This table brings together 14 crystals of three elements and reports their minimum direct gaps, which we compute with revPBE+D3(BJ) in SIESTA. All calculations start from structures that PBEsol had already relaxed. The calculations play no part in the mean atomic mass, which the formula already gives.

```json
[
  {"crystal": "ZnCd2Te3", "structure": "I-4m2", "mean atomic mass (u)": 112, "minimum direct gap (eV)": 1.161},
  {"crystal": "In5SbP4", "structure": "I-4m2", "mean atomic mass (u)": 82, "minimum direct gap (eV)": 0.274},
  {"crystal": "Li2Zn3Te4", "structure": "P-43m", "mean atomic mass (u)": 80, "minimum direct gap (eV)": 1.740},
  {"crystal": "SnSeS", "structure": "Imma", "mean atomic mass (u)": 77, "minimum direct gap (eV)": 0.495},
  {"crystal": "LaGaO3", "structure": "R-3c", "mean atomic mass (u)": 51, "minimum direct gap (eV)": 3.928},
  {"crystal": "Si3PbC4", "structure": "Amm2", "mean atomic mass (u)": 42, "minimum direct gap (eV)": 1.219},
  {"crystal": "LiAgF2", "structure": "R-3m", "mean atomic mass (u)": 38, "minimum direct gap (eV)": 3.211},
  {"crystal": "Si3SnC4", "structure": "Amm2", "mean atomic mass (u)": 31, "minimum direct gap (eV)": 1.310},
  {"crystal": "MgGeN2", "structure": "P3m1", "mean atomic mass (u)": 31, "minimum direct gap (eV)": 0.246},
  {"crystal": "MgGeO3", "structure": "C2/m", "mean atomic mass (u)": 29, "minimum direct gap (eV)": 3.022},
  {"crystal": "ZnAl2O4", "structure": "spinel", "mean atomic mass (u)": 26, "minimum direct gap (eV)": 4.225},
  {"crystal": "Mg4ZnO5", "structure": "I4/mmm", "mean atomic mass (u)": 24, "minimum direct gap (eV)": 3.806},
  {"crystal": "LiAlO2", "structure": "P4_12_12", "mean atomic mass (u)": 16, "minimum direct gap (eV)": 4.817},
  {"crystal": "AlB2N3", "structure": "P3m1", "mean atomic mass (u)": 15, "minimum direct gap (eV)": 4.209}
]
```

Crystals with a larger minimum direct gap tend to have a lower mean atomic mass. One exception involves Li2Zn3Te4 and MgGeN2. Although Li2Zn3Te4 has the larger minimum direct gap, with 1.740 eV against 0.246 eV, its mean atomic mass of 80 u is higher than that of MgGeN2, 31 u. LiAlO2 has the largest minimum direct gap in the table, 4.817 eV, and MgGeN2 the smallest, 0.246 eV.